## Crystals that contain aluminium: minimum direct gaps

The table lists minimum direct gaps for 19 crystals that contain aluminium, calculated with WC in FLEUR. The crystal structures were relaxed with PBE beforehand. The mean atomic mass follows directly from the composition and is not a calculation result.

```
crystal	structure	mean atomic mass (u)	minimum direct gap (eV)
YAlO3	R-3c	32.8	5.040
AlBN2	P3m1	16.5	4.875
NaAlH4	I4_1/a	9.0	4.603
AlGaO3	R32	28.9	3.793
YAlO3	cubic perovskite	32.8	3.393
LaAlO3	P6_3/mmc	42.8	3.214
Al2GaInO6	R3	33.5	2.834
AlGa2InO6	R3	37.7	2.446
Al2InN3	Immm	35.1	2.334
GaAlN2	P-6m2	31.2	1.602
Al2GaAs2P	Imm2	50.8	1.419
Sc4AlN5	C2/m	27.7	1.273
AlInCu2O4	P-3m1	41.6	1.195
Al4AsP3	P-43m	34.5	1.183
YAlN2	I4_1/amd	36.0	1.083
AlIn2P3	P3m1	58.3	0.954
Ga3AlN4	Pm-3m	36.5	0.936
AlInAsP	P3m1	61.9	0.540
GaAlSb2	P-4m2	85.1	0.260
```

The largest minimum direct gap in the table belongs to YAlO3 (R-3c) (5.040 eV), the smallest to GaAlSb2 (0.260 eV). Where the minimum direct gap is larger, the mean atomic mass is usually lower.

LaAlO3 and Sc4AlN5 do not follow this tendency. LaAlO3 has the larger minimum direct gap (3.214 eV against 1.273 eV), but its mean atomic mass is higher (42.8 u against 27.7 u). Of the crystals listed, 4 contain phosphorus. Their mean minimum direct gap is 1.024 eV, against 2.592 eV for the others.